The table that follows gathers 9 crystals of space group Pmm2 together with their transverse speed of sound, Poisson's ratio and mean nearest-neighbour distance. The values are not measured but calculated, with PBEsol as implemented in GPAW.

| crystal | transverse speed of sound (km/s) | Poisson's ratio | mean nearest-neighbour distance (Å) |
|---|---|---|---|
| Cd4TeSeS2 | 1.715 | 0.365 | 2.582 |
| Mg3CdTe2SeS | 1.869 | 0.358 | 2.582 |
| CdGeCS | 2.763 | 0.317 | 2.118 |
| AlIn3Sb4 | 2.060 | 0.288 | 2.737 |
| AlInAsP | 2.863 | 0.286 | 2.451 |
| SnPbSeS | 1.894 | 0.280 | 2.856 |
| SiGe2Pb | 2.296 | 0.263 | 2.517 |
| Ga4SbAs3 | 2.643 | 0.256 | 2.486 |
| GaB3As4 | 4.114 | 0.193 | 2.125 |

On the whole, crystals with a higher transverse speed of sound have a lower Poisson's ratio, although there are exceptions. A counterexample: CdGeCS (transverse speed of sound 2.763 km/s, Poisson's ratio 0.317) and SnPbSeS (transverse speed of sound 1.894 km/s, Poisson's ratio 0.280). The transverse speed of sound of CdGeCS is higher, yet its Poisson's ratio is higher. Although the transverse speed of sound of Mg3CdTe2SeS (1.869 km/s) is close to that of SnPbSeS (1.894 km/s), their Poisson's ratios differ markedly, at 0.358 and 0.280. Averaged over the 3 crystals that contain cadmium, the Poisson's ratio is 0.347. For the remaining crystals the mean is 0.261.